Calculated values of density of states near the Fermi level and maximum atomic spin moment follow for 13 point defects in crystals that contain nitrogen. Method: r2SCAN. Program: VASP. Before these calculations, the structures were relaxed with PBE.

```
crystal     crystal structure                                     defect  DOS within 0.4 eV of the Fermi level (states/eV per atom)  max. spin moment of an atom (μB)
HfTaCr4N6                P3m1                                     25% Ru                                                       0.34                             2.720
FeNiN                  P4/mmm               Ni vacancy, cell of 23 atoms                                                       0.65                             2.838
Mn6Ga2CN               P4/mmm                                   16.7% Cu                                                       0.52                             3.074
HfTi2CN2               I4/mmm                  V-doped, cell of 30 atoms                                                       0.34                             1.695
Ti4Cr2CN                P-3m1                N vacancy, cell of 31 atoms                                                       0.64                             2.893
ZrHfTi2N4               I-4m2                  V-doped, cell of 32 atoms                                                       0.44                             0.000
TiWCN                    P3m1                                     25% Zr                                                       0.15                             0.762
MoN                  P6_3/mmc                 Mn-doped, cell of 32 atoms                                                       0.40                             3.706
TiCrCN                    R3m                C vacancy, cell of 27 atoms                                                       0.35                             2.480
Al2Ga2AsN3               P3m1                 Fe-doped, cell of 32 atoms                                                       0.15                             3.427
ScV2BrN2                P-6m2                  P-doped, cell of 24 atoms                                                       0.66                             1.310
NaCrN2                  I-42d        Na-on-Cr antisite, cell of 32 atoms                                                       0.15                             1.261
TiMoN2                   P3m1  N vacancy (site 2 of 4), cell of 31 atoms                                                       0.44                             0.585
```

- The maximum atomic spin moment ranges from 0.000 μB for V-doped ZrHfTi2N4 to 3.706 μB for Mn-doped MoN.
- There is no clear trend between the maximum atomic spin moment and the density of states near the Fermi level here.
- Mean maximum atomic spin moment: 1.402 μB for the 6 crystals that contain titanium, 2.619 μB for the rest.